For 18 crystals of four elements we computed the mean nearest-neighbour distance, formation energy and density with PBE in VASP 6.6.1, and the results are collected in the table. We list the mean atomic mass as well, but it is fixed by the formula and not computed in these runs.

| crystal | structure | mean nearest-neighbour distance (Å) | formation energy (eV/atom) | mean atomic mass (u) | density (g/cm³) |
|---|---|---|---|---|---|
| Na2TiWO6 | R3 | 1.975 | −2.4184 | 37 | 5.327 |
| HfTiCd2O6 | R3 | 2.049 | −2.3513 | 55 | 7.026 |
| Ba2CaSn3O9 | Amm2 | 2.212 | −2.1357 | 54 | 6.310 |
| BaSn2PbO6 | P4_2/mcm | 2.222 | −1.7678 | 68 | 7.832 |
| LiCrC2O6 | R32 | 1.469 | −1.6129 | 18 | 2.948 |
| BaCaNCl | R3m | 2.697 | −1.3963 | 57 | 3.977 |
| TiSnSe2S2 | Cm | 2.493 | −0.7169 | 65 | 4.433 |
| TiMo2SnS8 | C2/m | 2.438 | −0.6566 | 51 | 4.080 |
| Zn5Te2SeS2 | C222 | 2.479 | −0.6084 | 73 | 4.941 |
| ZrTa2Si4Ge2 | C2 | 2.648 | −0.4270 | 79 | 8.292 |
| TiAlWC | R3m | 2.283 | −0.4068 | 68 | 8.174 |
| CaZrCu2Sn2 | R3m | 2.700 | −0.4047 | 83 | 6.293 |
| InNiAuSn | P3m1 | 2.656 | −0.2078 | 122 | 10.030 |
| InAuSeS | R3m | 2.749 | −0.1710 | 106 | 8.193 |
| TaCoPtRu | P4mm | 2.623 | −0.1568 | 134 | 15.271 |
| Co2AuPdGe4 | Pm | 2.430 | −0.1447 | 89 | 9.577 |
| AlGa2In3Sb6 | P31m | 2.744 | −0.1125 | 103 | 5.167 |
| ScMn5Sn2C2 | I4/mmm | 2.212 | −0.0695 | 58 | 6.896 |

A higher mean atomic mass is usually found in the crystals with a higher formation energy, although not in every case. An example that breaks the trend is ScMn5Sn2C2, which has a higher formation energy than CaZrCu2Sn2 (−0.0695 eV/atom and −0.4047 eV/atom) but a mean atomic mass that is lower (58 u and 83 u).

The highest formation energy belongs to ScMn5Sn2C2 (−0.0695 eV/atom), the lowest formation energy to Na2TiWO6 (−2.4184 eV/atom). For the 5 crystals that contain oxygen, the formation energy averages −2.0572 eV/atom, compared with −0.4215 eV/atom for all the others. Bear in mind that these calculations say nothing about whether every crystal here can be made, and some are known only on paper.